### Computed elastic constant C11, birefringence, longitudinal speed of sound and elastic constant C33 for crystals that contain oxygen

Here you'll find 15 crystals that contain oxygen. For each, the elastic constant C11, birefringence, longitudinal speed of sound and elastic constant C33 were calculated with PBEsol in VASP.

| crystal | structure | C11 (GPa) | birefringence, extraordinary less ordinary index | longitudinal speed of sound (km/s) | C33 (GPa) |
|---|---|---|---|---|---|
| GeO2 | P4_12_12 | 46 | -0.0079 | 3.6 | 40 |
| Ta2PbO6 | P-31m | 242 | -0.1568 | 4.4 | 98 |
| LiTaNbAgO6 | R3 | 200 | -0.0442 | 5.3 | 221 |
| BaSr2O3 | P-3m1 | 150 | -0.0025 | 5.3 | 154 |
| Li3NbO8 | I-42m | 149 | 0.0275 | 5.5 | 71 |
| SrHf2SnO6 | P4/mmm | 363 | -0.0715 | 6.2 | 367 |
| BaSrHf2O6 | P4/mmm | 360 | 0.0009 | 6.3 | 360 |
| Zr3HfO8 | P-4m2 | 380 | -0.1216 | 6.4 | 319 |
| Hf2SiSnO8 | I-4m2 | 329 | 0.1306 | 6.4 | 446 |
| KNbO3 | R3m | 241 | -0.0876 | 6.5 | 240 |
| Sc3Zn2GaO8 | R-3m | 281 | -0.0300 | 7.4 | 277 |
| ZrCO4 | I4_1/amd | 391 | 0.1610 | 8.6 | 588 |
| YScAl2O6 | P-3m1 | 292 | -0.0585 | 8.7 | 295 |
| ZrSiO4 | I4_1/amd | 406 | 0.0536 | 8.8 | 465 |
| MgBeO2 | P3m1 | 214 | -0.0085 | 8.8 | 300 |

Crystals with a higher longitudinal speed of sound tend to have a higher elastic constant C33 as well. Sc3Zn2GaO8 and SrHf2SnO6 go against the trend. With 7.4 km/s against 6.2 km/s, Sc3Zn2GaO8 has the higher longitudinal speed of sound, yet its elastic constant C33 of 277 GPa is lower than the 367 GPa of SrHf2SnO6. A further case is YScAl2O6 compared with Hf2SiSnO8. With 8.7 km/s against 6.4 km/s, the longitudinal speed of sound of YScAl2O6 is higher, yet its elastic constant C33 is lower: 295 GPa for YScAl2O6 and 446 GPa for Hf2SiSnO8. On average, the longitudinal speed of sound is 7.9 km/s for the 3 crystals that contain zirconium and 6.2 km/s for the rest. Although the longitudinal speed of sound of ZrCO4 (8.6 km/s) is close to that of YScAl2O6 (8.7 km/s), the elastic constant C33 is quite different: 588 GPa for ZrCO4 and 295 GPa for YScAl2O6.